### Ionisation energy, minimum direct gap and electron affinity for a set of films that contain oxygen

Listed below are 9 films that contain oxygen together with their ionisation energy, minimum direct gap and electron affinity, as calculated in SIESTA at the WC level. Note for reference: the atomic positions and cells were relaxed with PBEsol before these calculations were run.

```json
[
  {"crystal": "Al2Ga2GeO8(001)", "crystal structure": "C2/m", "film": "7.6 Å", "ionisation energy (eV)": 6.750, "minimum direct gap (eV)": 1.220, "electron affinity (eV)": 5.5},
  {"crystal": "LiNbO3(001)", "crystal structure": "C2/c", "film": "9.8 Å", "ionisation energy (eV)": 5.937, "minimum direct gap (eV)": 2.869, "electron affinity (eV)": 3.1},
  {"crystal": "Sc2Si2O7(110)", "crystal structure": "C2/m", "film": "15.2 Å", "ionisation energy (eV)": 7.108, "minimum direct gap (eV)": 4.129, "electron affinity (eV)": 3.1},
  {"crystal": "Lu2O3(0001)", "crystal structure": "P-3m1", "film": "5.7 Å", "ionisation energy (eV)": 6.388, "minimum direct gap (eV)": 3.616, "electron affinity (eV)": 3.0},
  {"crystal": "Al2O3(100)", "crystal structure": "C2/m", "film": "11.5 Å", "ionisation energy (eV)": 7.063, "minimum direct gap (eV)": 4.407, "electron affinity (eV)": 2.8},
  {"crystal": "LiSiNO(100)", "crystal structure": "Pca2_1", "film": "7.8 Å", "ionisation energy (eV)": 6.061, "minimum direct gap (eV)": 3.593, "electron affinity (eV)": 2.5},
  {"crystal": "Ti2N2O(010)", "crystal structure": "Cmc2_1", "film": "6.0 Å", "ionisation energy (eV)": 4.607, "minimum direct gap (eV)": 2.296, "electron affinity (eV)": 2.3},
  {"crystal": "La2SO2(11-20)", "crystal structure": "P-3m1", "film": "8.0 Å", "ionisation energy (eV)": 3.937, "minimum direct gap (eV)": 2.645, "electron affinity (eV)": 1.5},
  {"crystal": "ZrHfO4(001)", "crystal structure": "P2_1", "film": "15.6 Å", "ionisation energy (eV)": 4.253, "minimum direct gap (eV)": 3.405, "electron affinity (eV)": 0.9}
]
```

The electron affinity ranges from 0.9 eV for ZrHfO4(001) up to 5.5 eV for Al2Ga2GeO8(001). There is a tendency, rather than a strict rule, for a larger electron affinity to accompany a higher ionisation energy. The trend does not hold for LiNbO3(001) and Al2O3(100). Although the electron affinity of LiNbO3(001) is larger (3.1 eV against 2.8 eV), its ionisation energy of 5.937 eV is lower than the 7.063 eV of Al2O3(100).